This memo covers 12 crystals of two elements. For each one the table gives the Fermi velocity and mean nearest-neighbour distance, calculated with LDA in SIESTA.

\begin{tabular}{lrr}
\hline
crystal & mean Fermi velocity (×10⁵ m/s) & mean nearest-neighbour distance (Å) \\
\hline
OsSi (P6\_3/mmc) & 2.69 & 2.3301 \\
NbC (WC type) & 3.76 & 2.2503 \\
HgPt3 (Cu3Au type) & 4.06 & 2.8112 \\
TiAs (rock salt) & 4.46 & 2.5515 \\
CuRu3 (P-6m2) & 5.33 & 2.5865 \\
ZrIr3 (Cu3Au type) & 5.39 & 2.7646 \\
NiCu3 (P-6m2) & 5.50 & 2.4517 \\
RhRu (P4/nmm) & 5.64 & 2.6426 \\
In2Bi (antifluorite) & 5.87 & 3.1667 \\
InP (NiAs type) & 7.06 & 2.7402 \\
ZnAu3 (Cu3Au type) & 10.22 & 2.8268 \\
Al3Ag (I4/mmm) & 13.44 & 2.8310 \\
\hline
\end{tabular}

- The Fermi velocity ranges from 2.69 ×10⁵ m/s for OsSi to 13.44 ×10⁵ m/s for Al3Ag.
- In general, a larger mean nearest-neighbour distance goes with a higher Fermi velocity in this set, with some exceptions.
- I find that HgPt3 and NiCu3 break the tendency. HgPt3 has the larger mean nearest-neighbour distance (2.8112 Å to 2.4517 Å), while its Fermi velocity, 4.06 ×10⁵ m/s, is lower than that of NiCu3, 5.50 ×10⁵ m/s.
- A further counterexample is ZrIr3 compared with RhRu. The mean nearest-neighbour distance of ZrIr3 is larger (2.7646 Å vs. 2.6426 Å), while its Fermi velocity of 5.39 ×10⁵ m/s is lower than the 5.64 ×10⁵ m/s I computed for RhRu.
- HgPt3 and Al3Ag differ little in mean nearest-neighbour distance (2.8112 Å versus 2.8310 Å) and clearly in Fermi velocity (4.06 ×10⁵ m/s versus 13.44 ×10⁵ m/s).